This table covers 14 arsenic-doped crystals that contain germanium. The columns give change in volume per atom and distance to the site's neighbours, calculated with GFN1-xTB in tblite.

```
crystal   crystal structure                                                                defect  change in volume (%)  mean distance to neighbours (Å)
Si4GeSn3                 P2                                            As-doped, cell of 32 atoms                  -1.3                            2.575
SiGe5Sn2               P3m1                                            As-doped, cell of 32 atoms                  -1.3                            2.510
SiGeSn                 P3m1                                            As-doped, cell of 24 atoms                  -1.1                            2.607
Si3Ge4Sn               Pmm2                                            As-doped, cell of 32 atoms                  -0.7                            2.550
Ge                 P6_3/mmc                                            As-doped, cell of 36 atoms                  -0.2                            2.567
SiGe7                  Amm2                                            As-doped, cell of 32 atoms                  -0.1                            2.562
SiGe2                  Cmcm                                            As-doped, cell of 24 atoms                  -0.1                            2.549
Si2Ge                 P-3m1  As-doped, −1.2% biaxial strain in the (0001) plane, cell of 54 atoms                   0.1                            2.475
SiGe3                  R-3m    As-doped, +1% biaxial strain in the (0001) plane, cell of 32 atoms                   0.1                            2.564
GeSn               wurtzite                                            As-doped, cell of 36 atoms                   0.1                            2.670
SiGe                   Imm2   As-doped, −1.2% biaxial strain in the (110) plane, cell of 32 atoms                   0.2                            2.463
Ge3Sn5                P-43m                                            As-doped, cell of 32 atoms                   0.3                            2.674
Ge3C                  P-3m1                                            As-doped, cell of 32 atoms                   0.3                            2.438
SiGe6                   R3m                                            As-doped, cell of 42 atoms                   0.4                            2.575
```

As-doped Ge3Sn5 has the largest distance to the site's neighbours in the table, 2.674 Å. The smallest distance to the site's neighbours belongs to As-doped Ge3C, with 2.438 Å. Here the distance to the site's neighbours says little about the change in volume per atom. No clear trend is seen. For As-doped Si4GeSn3 and As-doped Ge, the distance to the site's neighbours is close: 2.575 Å and 2.567 Å. The change in volume per atom, however, is -1.3 % for As-doped Si4GeSn3 and -0.2 % for As-doped Ge.